## Density of states near the Fermi level and degree of spin polarisation near the Fermi level for a set of crystals that contain vanadium

For 6 crystals that contain vanadium, the density of states near the Fermi level and degree of spin polarisation near the Fermi level were calculated with PBEsol+U using VASP, and the results are collected in the table below. Prior to these calculations, the crystal structures were relaxed with PBE. Unlike the other columns, the mean atomic mass is not calculated but is determined by the formula alone.

| crystal | structure | mean atomic mass (u) | DOS within 0.2 eV of the Fermi level (states/eV per atom) | degree of spin polarisation (%) |
|---|---|---|---|---|
| NbVO4 | Cmmm | 35 | 0.13 | 66 |
| VNCl | Cmmm | 33 | 0.07 | 96 |
| TiV3O6 | R3m | 30 | 0.39 | 98 |
| VMnB2O6 | R-3 | 22 | 0.33 | 100 |
| TiVO4 | I-4m2 | 27 | 0.51 | 100 |
| VO2 | P4_2/mnm | 28 | 0.55 | 100 |

The highest density of states near the Fermi level in the table belongs to VO2, at 0.55 states/eV per atom, while the lowest is that of VNCl, at 0.07 states/eV per atom. In most cases, a higher density of states near the Fermi level is accompanied by a higher degree of spin polarisation near the Fermi level. NbVO4 departs from this tendency: its density of states near the Fermi level is higher than that of VNCl (0.13 states/eV per atom against 0.07 states/eV per atom), yet its degree of spin polarisation near the Fermi level is lower (66 % against 96 %).